For 8 crystals of space group C2/m, minimum optical phonon frequency, volume per atom and band gap were computed using PBE+D3(BJ) in GPAW, and the results are collected below. No calculation lies behind the mean atomic mass. It is fixed by the composition in the formula.

```
crystal,mean atomic mass (u),min. optical phonon at Γ (cm⁻¹),volume per atom (Å³),band gap (eV)
GeSeS,61.2,82.1,20.800,0.000
AsPSe3,68.6,57.6,21.668,0.255
CaCdCl4,49.0,54.7,26.009,3.790
As2Te3,106.5,47.5,27.210,0.152
CaCdBr4,78.7,48.9,30.469,3.058
AlCuI4,99.7,30.5,30.547,0.433
CaCdI4,110.0,38.2,37.499,2.338
NbBiI8,131.7,28.3,38.752,0.241
```

- Of all entries, GeSeS has the highest minimum optical phonon frequency (82.1 cm⁻¹) and NbBiI8 the lowest (28.3 cm⁻¹).
- Broadly, where the volume per atom is larger, the minimum optical phonon frequency is lower.
- Compare CaCdBr4 with As2Te3. The volume per atom of CaCdBr4 is 30.469 Å³, that of As2Te3 27.210 Å³, and yet the minimum optical phonon frequency of CaCdBr4 (48.9 cm⁻¹) is higher than that of As2Te3 (47.5 cm⁻¹).
- Splitting the table, the 3 crystals that contain iodine give a mean minimum optical phonon frequency of 32.3 cm⁻¹, and the remaining ones 58.2 cm⁻¹.